All values in the table were calculated with r2SCAN using the unnamed code. They cover the band gap, Young's modulus and elastic constant C33 of 13 crystals that contain calcium.

```
crystal      structure  band gap (eV)  Young's modulus (GPa)  C33 (GPa)
CaSnO2            P4mm          1.989                     36      28.77
Rb5Ca2As3       I4/mmm          0.465                     32      36.04
BaSr2CaSb2O       I4mm          1.268                     59      45.87
Ca2GaAgSe4       I-42m          1.749                     16      52.54
Ca3La3CdPb        R-3m          0.000                     47      61.76
CaInAsSe           R3m          0.733                     19      77.11
CaCdGeP2        P6_3mc          0.186                     75      91.17
SrCa2F6          P-3m1          7.739                    102     131.30
CaWO4           I4_1/a          4.603                    100     135.15
SrCaO2          P4/mmm          3.859                    168     203.99
CaZnO2           P-6m2          1.300                     97     222.91
Ca3MgO4         P4/mmm          4.389                    210     242.12
BaCaSn2O6       P4/mmm          2.066                    239     312.72
```

In the table, Ca2GaAgSe4 has the lowest Young's modulus, 16 GPa, and BaCaSn2O6 the highest, 239 GPa. The elastic constant C33 follows the Young's modulus in most cases: a higher Young's modulus, a higher elastic constant C33. CaSnO2 has a higher Young's modulus than Ca2GaAgSe4, 36 GPa against 16 GPa, but a lower elastic constant C33, 28.77 GPa against 52.54 GPa. This runs against the trend. BaSr2CaSb2O versus CaInAsSe is a further counterexample: the Young's modulus is higher for BaSr2CaSb2O (59 GPa against 19 GPa), whereas the elastic constant C33 is lower for BaSr2CaSb2O (45.87 GPa against 77.11 GPa). The mean Young's modulus is 130 GPa for the 7 crystals that contain oxygen and 48 GPa for all others.